Each of the 9 films with (001) faces that contain copper below is given with its density of states near the Fermi level and work function. These were calculated with r2SCAN in VASP 6.6.1. The geometries come from an earlier relaxation with PBE.

| crystal | crystal structure | film | DOS within 0.2 eV of the Fermi level (states/eV per atom) | work function (eV) |
|---|---|---|---|---|
| Hf2Cu(001) | I4/mmm | 16.8 Å | 1.3 | 3.8 |
| AlCu(001) | Pmmn | 10.3 Å | 0.3 | 4.3 |
| Cu4Pt(001) | Immm | 19.7 Å | 0.4 | 4.4 |
| Co3Cu2(001) | Immm | 12.6 Å | 0.8 | 4.5 |
| NiCu6(001) | C2/m | 7.6 Å | 0.4 | 4.5 |
| AlCu3(001) | Pmmn | 9.0 Å | 0.3 | 4.6 |
| CuAsS(001) | Pnma | 8.2 Å | 0.5 | 5.0 |
| CuSe2(001) | Pnnm | 9.5 Å | 0.6 | 5.3 |
| CuF2(001) | P2_1/c | 11.7 Å | 0.7 | 7.5 |

In this table, the work function does not clearly track the density of states near the Fermi level.